**Table of elastic constant C44, volume per atom and elastic constant C12 for crystals of the Cu3Au type that contain gold**

The elastic constant C44, volume per atom and elastic constant C12 of 9 crystals of the Cu3Au type that contain gold were calculated with EAM. The program was LAMMPS. The results are in the table.

| crystal | C44 (GPa) | volume per atom (Å³) | C12 (GPa) |
|---|---|---|---|
| AuPd3 | 60.70 | 15.273 | 166 |
| CoAu3 | 61.41 | 15.494 | 163 |
| FeAu3 | 65.65 | 15.506 | 162 |
| Au3Pd | 50.34 | 16.392 | 161 |
| NiAu3 | 56.78 | 15.591 | 150 |
| Ni3Au | 73.11 | 12.375 | 127 |
| MgAu3 | 44.59 | 17.598 | 121 |
| Au3Pb | 28.40 | 20.066 | 102 |
| Cu3Au | 46.64 | 13.185 | 99 |

There is a trend. A larger volume per atom tends to go with a lower elastic constant C44. Not every pair follows the trend. Take FeAu3 and Cu3Au, with a volume per atom of 15.506 Å³ and 13.185 Å³. The elastic constant C44 values are 65.65 GPa and 46.64 GPa. So the elastic constant C44 of FeAu3 is higher, against the trend. The volume per atom ranges from 12.375 Å³ for Ni3Au to 20.066 Å³ for Au3Pb.